Calculated values of the formation energy and mean nearest-neighbour distance for 12 crystals that contain vanadium are collected in the table. The calculations used PBEsol in VASP 6.6.1. The mean atomic mass is not a result of the calculations. It follows directly from the formula.

| crystal | structure | formation energy (eV/atom) | mean nearest-neighbour distance (Å) | mean atomic mass (u) |
|---|---|---|---|---|
| NbVPC | P-6m2 | −0.822 | 2.208 | 47 |
| TaVGe2 | Pmm2 | −0.205 | 2.620 | 94 |
| V2WCN2 | Pm | −0.685 | 1.951 | 54 |
| LuVIn | Fmm2 | 0.015 | 2.894 | 114 |
| Ti3V5Cr16 | P-43m | −0.021 | 2.487 | 51 |
| ScHfV2Al4Sb4 | C222 | −0.198 | 2.760 | 77 |
| TaNb3V2C3 | Cm | −0.519 | 2.084 | 66 |
| Hf4VCN4 | R3m | −1.617 | 2.206 | 83 |
| TaV3P4 | Cm | −0.928 | 2.381 | 57 |
| Ta2VWSi6Ge2 | I4mm | −0.407 | 2.619 | 76 |
| TaNb2VO8 | Cmm2 | −2.661 | 1.995 | 45 |
| V13Co3 | P4/mmm | −0.121 | 2.507 | 52 |

Of all the crystals listed, LuVIn has the largest mean nearest-neighbour distance (2.894 Å) and V2WCN2 the smallest (1.951 Å). A higher formation energy mostly goes with a larger mean nearest-neighbour distance in this table. Compare V2WCN2 with Hf4VCN4. The formation energy of V2WCN2 is higher (−0.685 eV/atom against −1.617 eV/atom), while its mean nearest-neighbour distance is smaller (1.951 Å against 2.206 Å).